We report the densities of states near the Fermi level of 12 crystals that contain germanium. The values were obtained from LDA calculations in CP2K. Before these calculations, the structures were relaxed with r2SCAN, which is a different method. The column for mean atomic mass is derived from the formula, not from the calculations.

| crystal | DOS within 0.2 eV of the Fermi level (states/eV per atom) | mean atomic mass (u) |
|---|---|---|
| GeSn5C4 (R3m) | 0.2 | 71.4 |
| Ni2SiGe (P2_1/m) | 0.3 | 54.5 |
| TiSiGe (F222) | 0.4 | 49.5 |
| CdGeB4 (Pmmm) | 0.2 | 38.0 |
| Sc2Ge2B (I4/mmm) | 0.5 | 49.2 |
| CaNiGe (P4/nmm) | 0.7 | 57.1 |
| Ti3MoSi3Ge (Pmm2) | 0.6 | 49.6 |
| CoNiGe2 (Pmc2_1) | 0.3 | 65.7 |
| Si3Ge4Sn (Cm) | 0.0 | 61.7 |
| Si3Ge4C (R3m) | 0.1 | 48.3 |
| V3Ge (Pm-3n) | 1.6 | 56.4 |
| V3GeN (Cmcm) | 0.8 | 47.9 |

The highest density of states near the Fermi level in the table belongs to V3Ge, at 1.6 states/eV per atom, and the lowest density of states near the Fermi level to Si3Ge4Sn, at 0.0 states/eV per atom. We find no clear link between the mean atomic mass and the density of states near the Fermi level in this set. Despite a similar mean atomic mass, 57.1 u for CaNiGe and 56.4 u for V3Ge, the two crystals differ clearly in density of states near the Fermi level: 0.7 states/eV per atom against 1.6 states/eV per atom.